**Results for crystals of space group Fm-3m that contain oxygen: elastic constant C44, elastic constant C11 and volume per atom**

Scope: 18 crystals of space group Fm-3m that contain oxygen. Quantities: elastic constant C44, elastic constant C11 and volume per atom. All were calculated with rigid-ion Morse in LAMMPS.

```
crystal,C44 (GPa),C11 (GPa),volume per atom (Å³)
Ba2TiSiO6,157,167.5,12.1
Sr2TiGeO6,141,269.9,11.6
BaSrTi2O6,128,239.3,12.5
BaCaTi2O6,127,251.5,12.2
Ba2TiSnO6,113,240.0,13.4
Sr2TiSnO6,105,265.0,12.7
Ba2ZrTiO6,105,263.5,13.7
Ca2TiSnO6,96,296.1,12.1
BaCaSn2O6,90,286.9,13.5
Ba2ZrSnO6,90,307.7,14.4
SrCaSn2O6,85,300.9,13.2
Sr2ZrSnO6,80,330.8,13.9
BaSrZr2O6,78,387.6,14.6
BaCaZr2O6,74,400.2,14.4
Ca6GeO8,57,226.9,13.9
Sr6SnO8,35,142.1,17.6
Sr6ZrO8,34,140.1,17.7
Ba6GeO8,30,125.2,20.2
```

The volume per atom of Ba6GeO8 is the largest in the set (20.2 Å³). The volume per atom of Sr2TiGeO6 is the smallest (11.6 Å³). The trend is negative. Crystals whose volume per atom is larger usually show a lower elastic constant C44. Ba2TiSnO6 and Ca2TiSnO6 go against this. Ba2TiSnO6 has the larger volume per atom (13.4 Å³ against 12.1 Å³), yet its elastic constant C44 is higher: 113 GPa against 96 GPa. Grouped by whether they contain titanium: mean volume per atom is 12.5 Å³ for the 8 that do and 15.3 Å³ for those that do not. The volume per atom increases step by step down the group: Ca2TiSnO6 12.1 Å³, Sr2TiSnO6 12.7 Å³, Ba2TiSnO6 13.4 Å³.